Table of density, formation energy and mean nearest-neighbour distance for crystals of space group Fm-3m

Calculations with SevenNet-0 in SevenNet 0.13.0 gave the density, formation energy and mean nearest-neighbour distance shown here. The table contains 19 crystals of space group Fm-3m.

| crystal | density (g/cm³) | formation energy (eV/atom) | mean nearest-neighbour distance (Å) |
|---|---|---|---|
| Zn6SnPbO2 | 7.461 | −0.10 | 2.3662 |
| Cs3Bi | 5.078 | −0.26 | 4.0111 |
| Mg2FeH6 | 2.799 | −0.34 | 1.7157 |
| CsRbSb2O6 | 6.526 | −1.35 | 2.2417 |
| SrZrRu2O6 | 6.538 | −1.44 | 2.1263 |
| K3LaI6 | 3.101 | −1.56 | 3.4499 |
| Ca6GeSnO2 | 3.500 | −1.63 | 2.5943 |
| Cs2YAuCl6 | 3.957 | −1.81 | 2.9021 |
| Ca2SbPO6 | 4.375 | −2.03 | 1.9983 |
| K2TeBrF6 | 2.800 | −2.03 | 2.4163 |
| Ba2InReO6 | 7.686 | −2.14 | 2.2045 |
| ZrHfCd2O6 | 6.983 | −2.18 | 2.2240 |
| Rb2CdHgF6 | 5.201 | −2.19 | 2.4532 |
| Mg2HfTiO6 | 4.982 | −2.58 | 2.1103 |
| K2TaNbO6 | 5.627 | −2.58 | 2.1847 |
| Rb2GeF6 | 3.546 | −2.74 | 2.1198 |
| Cs2GeF6 | 3.861 | −2.75 | 2.1599 |
| NaLaZr2O6 | 5.058 | −3.02 | 2.2553 |
| Zr3PbO4F6 | 6.415 | −3.28 | 2.2161 |

Among these crystals, the density is highest for Ba2InReO6 (7.686 g/cm³). It is lowest for Mg2FeH6 (2.799 g/cm³). These data show no clear dependence of the mean nearest-neighbour distance on the density. The 11 crystals that contain oxygen have a mean density of 5.923 g/cm³. The other crystals have a mean of 3.793 g/cm³. Cs3Bi and Mg2HfTiO6 have nearly the same density, at 5.078 g/cm³ and 4.982 g/cm³. Their values of the mean nearest-neighbour distance differ clearly, at 4.0111 Å and 2.1103 Å.